## Computed band gap, surface energy and ionisation energy of films that contain scandium

This table gives computed band gap, surface energy and ionisation energy for 8 films that contain scandium. The calculations used PBEsol as implemented in the unnamed code.

```
crystal	crystal structure	film	band gap (eV)	surface energy (J/m²)	ionisation energy (eV)
ScHfTaO6(100)	P4_2nm	4.8 Å	4.030	1.179	7.74
ScZrTaO6(100)	P4_2nm	9.6 Å	3.561	1.169	7.73
BaScIO2(100)	Cmcm	6.0 Å	2.220	0.871	6.02
ScZnAlO4(11-20)	R3m	4.8 Å	2.897	1.391	5.78
ScZnInO4(11-20)	R3m	5.1 Å	1.749	1.187	5.41
ScGa2InN4(11-20)	P3m1	8.4 Å	1.323	1.395	4.94
ScAlIn2N4(010)	Cm	8.5 Å	1.196	1.550	4.92
YSc2N3(110)	I4/mmm	4.6 Å	0.283	1.118	2.96
```

Among these crystals, the ionisation energy is highest for ScHfTaO6(100) (7.74 eV). It is lowest for YSc2N3(110) (2.96 eV). Crystals with a higher ionisation energy tend to have a larger band gap. The trend is not strict. BaScIO2(100) and ScZnAlO4(11-20) run against this trend. BaScIO2(100) has the higher ionisation energy (6.02 eV against 5.78 eV). Yet its band gap is smaller (2.220 eV against 2.897 eV). The 5 crystals that contain oxygen have a mean ionisation energy of 6.54 eV. The remaining crystals average 4.27 eV.